### Tabulated density of states near the Fermi level and density for crystals that contain bismuth

Calculated values of the density of states near the Fermi level and density are given below for 8 crystals that contain bismuth. They were obtained with PBEsol, using VASP 6.6.1. No calculation enters the mean atomic mass, which is fixed by the formula of each crystal.

```
crystal	structure	DOS within 0.2 eV of the Fermi level (states/eV per atom)	density (g/cm³)	mean atomic mass (u)
Li2AgBi	F-43m	0.068	7.227	83
RbBiO3	cubic perovskite	0.412	7.369	68
Li2PbBiN	P4mm	0.113	7.795	89
LiBi	CsCl type	0.340	7.921	108
AuBiSe4	P2/m	0.175	7.922	120
NbSiBi	P4/nmm	0.283	9.561	110
HfCdBi2	R-3m	0.405	10.918	177
GaIr2Bi	P-6m2	0.427	14.715	166
```

The values of the density extend from 7.227 g/cm³, obtained for Li2AgBi, up to 14.715 g/cm³, obtained for GaIr2Bi. Crystals with a higher density tend to have a higher mean atomic mass as well. An exception is provided by RbBiO3 and Li2AgBi. The density is higher for RbBiO3, at 7.369 g/cm³ compared with 7.227 g/cm³, yet the mean atomic mass of RbBiO3 is lower, at 68 u compared with 83 u. The mean density is 7.648 g/cm³ among the 3 crystals that contain lithium and 10.097 g/cm³ among the remaining ones.